Change in volume per atom and distance to the site's neighbours of point defects in crystals that contain aluminium

Using r2SCAN+rVV10 in the unnamed code, we computed the change in volume per atom and distance to the site's neighbours of 6 point defects in crystals that contain aluminium. The table summarizes what came out.

```
crystal  crystal structure                      defect  change in volume (%)  mean distance to neighbours (Å)
AlP            zinc blende  Se-doped, cell of 54 atoms                 0.631                           2.5425
AlSb           zinc blende  Pb-doped, cell of 54 atoms                 1.246                           2.9170
AlAs           zinc blende  Pb-doped, cell of 54 atoms                 1.490                           2.7265
AlNi             CsCl type  Ag-doped, cell of 32 atoms                 2.183                           2.5806
Al3Pt2               P-3m1  Zn-doped, cell of 45 atoms                -0.011                           2.7950
AlRu             CsCl type  Co-doped, cell of 32 atoms                -0.784                           2.5481
```

The change in volume per atom spans a range from -0.784 % for Co-doped AlRu up to 2.183 % for Ag-doped AlNi. No clear trend links change in volume per atom to distance to the site's neighbours in this set of crystals.